## Crystals with the rock-salt structure: Poisson's ratio, longitudinal speed of sound, lattice parameter a and transverse speed of sound

Below are Poisson's ratio, longitudinal speed of sound, lattice parameter a and transverse speed of sound for 6 crystals with the rock-salt structure. These are calculated values, obtained with rVV10 in VASP 6.6.1.

| crystal | Poisson's ratio | longitudinal speed of sound (km/s) | a (Å) | transverse speed of sound (km/s) |
|---|---|---|---|---|
| ThN | 0.28 | 5.0 | 5.2248 | 2.750 |
| LaN | 0.26 | 5.7 | 5.3425 | 3.202 |
| HfC | 0.20 | 6.2 | 4.6786 | 3.792 |
| TaC | 0.23 | 6.5 | 4.5115 | 3.835 |
| ZrC | 0.21 | 8.1 | 4.7415 | 4.949 |
| TiC | 0.21 | 10.0 | 4.3585 | 6.024 |

TiC has the highest transverse speed of sound in the table, at 6.024 km/s. ThN has the lowest, at 2.750 km/s. The longitudinal speed of sound and the transverse speed of sound put the crystals in the same order without exception. The transverse speed of sound drops at each step down the group in the series TiC 6.024 km/s, ZrC 4.949 km/s, HfC 3.792 km/s.